We calculate the band gaps of 12 crystals that contain tin with PBE0@PBE, running GPAW 26.7.0, and collect the results in this table. All structures use geometries that r2SCAN relaxed beforehand. The mean atomic mass does not come from the calculations. It follows directly from the formula.

| crystal | mean atomic mass (u) | band gap (eV) |
|---|---|---|
| Si3SnO8 (P3m1) | 28 | 5.9 |
| Si2GeSnS8 (P3) | 42 | 2.6 |
| MgGe2SnN4 (Cm) | 43 | 2.2 |
| Ge2SnN4 (P2_1/m) | 46 | 3.3 |
| Hf2SiSnO8 (Pmmm) | 53 | 4.6 |
| SnAs2H5CI3 (Amm2) | 56 | 2.0 |
| Hf2GeSnO8 (Cmmm) | 56 | 4.6 |
| GeSnSeS3 (P1) | 61 | 3.6 |
| BaSrHfSnO6 (F-43m) | 62 | 6.6 |
| TaSn2BiO6 (R-3) | 72 | 3.5 |
| Cs2SnPbCl6 (Fm-3m) | 80 | 2.6 |
| Cs2SnI4BrCl (I4mm) | 112 | 2.0 |

Knowing the mean atomic mass of a crystal here tells little about its band gap. For the 5 crystals that contain oxygen, the band gap averages 5.0 eV, compared with 2.6 eV for the rest. GeSnSeS3 and BaSrHfSnO6 match closely in mean atomic mass (61 u against 62 u) and still differ clearly in band gap (3.6 eV against 6.6 eV).